### Calculated volume per atom, density and formation energy: crystals of three elements

Here 10 crystals of three elements are listed with volume per atom, density and formation energy. These values were calculated in Quantum ESPRESSO 7.5 with PBE. Mean atomic masses come from the chemical formula alone. PBE typically overestimates volumes by a small amount. Densities are correspondingly underestimated.

| crystal | volume per atom (Å³) | density (g/cm³) | mean atomic mass (u) | formation energy (eV/atom) |
|---|---|---|---|---|
| Hf6BiSb (P-6m2) | 22.18 | 13.12 | 175.21 | −0.100 |
| SnBi2Te4 (I-4m2) | 35.98 | 6.90 | 149.58 | −0.140 |
| Na4Tl3Au (P-4m2) | 26.04 | 7.19 | 112.76 | −0.171 |
| SnPb2S3 (P2_1/m) | 26.46 | 6.58 | 104.88 | −0.508 |
| Lu2InN3 (Immm) | 13.20 | 10.63 | 84.46 | −1.172 |
| TaRuO4 (P2_1/c) | 10.42 | 9.19 | 57.67 | −1.775 |
| LaAl2B (P6_222) | 18.78 | 4.50 | 50.92 | −0.168 |
| Zn2CuO3 (P6_3mc) | 12.15 | 5.52 | 40.38 | −1.048 |
| Al2GaN3 (P3m1) | 11.02 | 4.16 | 27.62 | −1.078 |
| TiBO3 (R-3c) | 9.51 | 3.72 | 21.33 | −2.579 |

A higher density mostly goes with a higher mean atomic mass. This is a tendency, not a strict rule. One exception is Lu2InN3. Its density of 10.63 g/cm³ exceeds the 6.90 g/cm³ of SnBi2Te4. Its mean atomic mass, 84.46 u, is nevertheless lower than the 149.58 u of SnBi2Te4.

SnBi2Te4 is less dense than Lu2InN3 despite its heavier atoms. The reason is the volume per atom. It is 35.98 Å³ for SnBi2Te4 and 13.20 Å³ for Lu2InN3. Density equals the mean atomic mass divided by this volume. Another departure from the tendency involves TaRuO4 and SnPb2S3. Of the two, TaRuO4 has the higher density (9.19 g/cm³ versus 6.58 g/cm³). Its mean atomic mass is lower, however, with 57.67 u versus 104.88 u for SnPb2S3. SnPb2S3 has heavier atoms than TaRuO4. Its density is nevertheless lower. The extra room per atom accounts for this, with 26.46 Å³ for SnPb2S3 and 10.42 Å³ for TaRuO4. Mass per atom divided by volume per atom gives the density. Of the crystals in the table, Hf6BiSb has the highest density, at 13.12 g/cm³. The lowest density belongs to TiBO3, at 3.72 g/cm³.